**Fermi velocity and density of states at the Fermi level computed for crystals that contain carbon**

We calculate the Fermi velocity and density of states at the Fermi level of 7 crystals that contain carbon with PBEsol in Quantum ESPRESSO, and the following table reports the results.

| crystal | structure | mean Fermi velocity (×10⁵ m/s) | DOS at the Fermi level (states/eV per atom) |
|---|---|---|---|
| TaWC2 | R-3m | 7.84 | 0.4 |
| Ga2CS | R-3m | 6.50 | 0.3 |
| Tl2CS | R-3m | 6.36 | 0.6 |
| In2CS | R-3m | 6.00 | 0.3 |
| VPbCO | P3m1 | 5.17 | 0.2 |
| TaWC2 | P3m1 | 3.69 | 0.6 |
| WMoC2 | P3m1 | 3.43 | 0.3 |

TaWC2 (R-3m) shows the highest Fermi velocity in the table (7.84 ×10⁵ m/s), while WMoC2 shows the lowest (3.43 ×10⁵ m/s). The data reveal no systematic link between the Fermi velocity and the density of states at the Fermi level. We find no steady trend in the Fermi velocity when a single element moves down its group: Ga2CS 6.50 ×10⁵ m/s, In2CS 6.00 ×10⁵ m/s, Tl2CS 6.36 ×10⁵ m/s.